### Crystals of three elements and their Debye temperature, longitudinal speed of sound and Poisson's ratio

The table below lists the Debye temperature, longitudinal speed of sound and Poisson's ratio of 19 crystals of three elements, calculated with SevenNet-l3i5 in SevenNet 0.13.0. The mean atomic mass is not a calculated result. It follows directly from the formula.

| crystal | elastic Debye temperature (K) | longitudinal speed of sound (km/s) | Poisson's ratio | mean atomic mass (u) |
|---|---|---|---|---|
| YAl3F12 (Im-3m) | 550.1 | 7.572 | 0.3052 | 25 |
| Na2CuO2 (I4/mmm) | 359.2 | 4.745 | 0.2760 | 28 |
| Si3Ge3N8 (R3) | 762.0 | 8.950 | 0.2646 | 30 |
| Mn2CoO3 (P-3m1) | 476.7 | 6.233 | 0.3257 | 36 |
| GaSbO4 (P3_121) | 219.5 | 2.966 | 0.2619 | 43 |
| SrNbO3 (cubic perovskite) | 494.0 | 6.878 | 0.3192 | 46 |
| MgScGe (P6_3/mmc) | 264.8 | 4.879 | 0.3833 | 47 |
| Rb2Zr2O5 (P4/mmm) | 361.7 | 5.418 | 0.3161 | 48 |
| Nb7CrN8 (P-3m1) | 610.2 | 7.480 | 0.2895 | 51 |
| ZnIn2O4 (spinel) | 419.9 | 5.816 | 0.3217 | 51 |
| MnW3B8 (Pm) | 555.9 | 6.734 | 0.3191 | 58 |
| HfTiN2 (C2/m) | 547.9 | 6.765 | 0.2959 | 64 |
| Ta3AgO8 (Pmmn) | 218.7 | 3.563 | 0.3750 | 65 |
| CaIrS3 (Cmcm) | 282.1 | 4.660 | 0.3480 | 66 |
| VFeSb (half-Heusler) | 262.2 | 5.623 | 0.4309 | 76 |
| Mg2Hg3S5 (Imm2) | 191.8 | 3.552 | 0.3548 | 81 |
| TiCoIr (Imma) | 318.2 | 4.923 | 0.3617 | 100 |
| LaNi2Pt3 (Cmmm) | 265.1 | 4.108 | 0.3334 | 140 |
| AgPt2Ir (C2/m) | 216.2 | 3.599 | 0.3732 | 173 |

The Debye temperature ranges from 191.8 K for Mg2Hg3S5 up to 762.0 K for Si3Ge3N8. Compare the longitudinal speed of sound and Debye temperature columns: a higher longitudinal speed of sound tends to go with a higher Debye temperature. An exception is VFeSb: its longitudinal speed of sound is higher than that of Na2CuO2 (5.623 km/s against 4.745 km/s), yet its Debye temperature is lower (262.2 K against 359.2 K). The same happens with SrNbO3 and MnW3B8: the longitudinal speed of sound of SrNbO3 is higher (6.878 km/s against 6.734 km/s), but its Debye temperature of 494.0 K is lower than the 555.9 K of MnW3B8.